The substitution energy, change in volume per atom and maximum atomic spin moment of 10 point defects in crystals that contain zinc were determined by r2SCAN calculations in the unnamed code and are presented below.

\begin{tabular}{lrrrrr}
\hline
crystal & crystal structure & defect & substitution energy (eV) & change in volume (\%) & max. spin moment of an atom (μB) \\
\hline
ZnGeN2 & P3m1 & Sb-doped, cell of 36 atoms & 2.406 & 2.6 & 0.143 \\
ZnCu2SiS4 & Pmn2\_1 & Sb-doped, cell of 32 atoms & 2.660 & 3.4 & 0.161 \\
Mg2Zn3S5 & R3m & Sb-doped, cell of 40 atoms & 5.282 & 1.7 & 0.238 \\
ZrZnN2 & P3m1 & Si-doped, cell of 36 atoms & 4.267 & 2.9 & 0.269 \\
ZnAg2SiS4 & Pc & Cu-doped, cell of 32 atoms & 1.670 & -0.7 & 0.292 \\
InGaZnO4 & R3m & Cr-doped, cell of 28 atoms & -1.069 & -2.4 & 2.653 \\
Zn5Cd2Se2S5 & R3m & Sb-doped, cell of 42 atoms & 3.229 & 1.6 & 0.257 \\
ZnAlInO4 & Imma & Cd-doped, cell of 28 atoms & 3.144 & 0.3 & 0.163 \\
ZnTe & zinc blende & Rh-doped, cell of 32 atoms & 1.939 & -0.1 & 1.556 \\
ZnGa2S4 & P-42m & As-doped, cell of 28 atoms & 2.030 & 1.5 & 0.408 \\
\hline
\end{tabular}

- The highest substitution energy in the table, 5.282 eV, belongs to Sb-doped Mg2Zn3S5, and the lowest, -1.069 eV, to Cr-doped InGaZnO4.
- In general, the substitution energy is higher where the change in volume per atom is larger, although the relation is not strict.
- A counterexample is given by Sb-doped ZnCu2SiS4 and Sb-doped Mg2Zn3S5. With a change in volume per atom of 3.4 %, Sb-doped ZnCu2SiS4 exceeds Sb-doped Mg2Zn3S5 (1.7 %) in this respect, but its substitution energy, 2.660 eV, is lower than the 5.282 eV found for Sb-doped Mg2Zn3S5.
- Another deviation is found for Sb-doped ZnGeN2 relative to Sb-doped Zn5Cd2Se2S5. Despite a larger change in volume per atom (2.6 % versus 1.6 %), Sb-doped ZnGeN2 has a substitution energy of 2.406 eV, which is lower than the 3.229 eV obtained for Sb-doped Zn5Cd2Se2S5.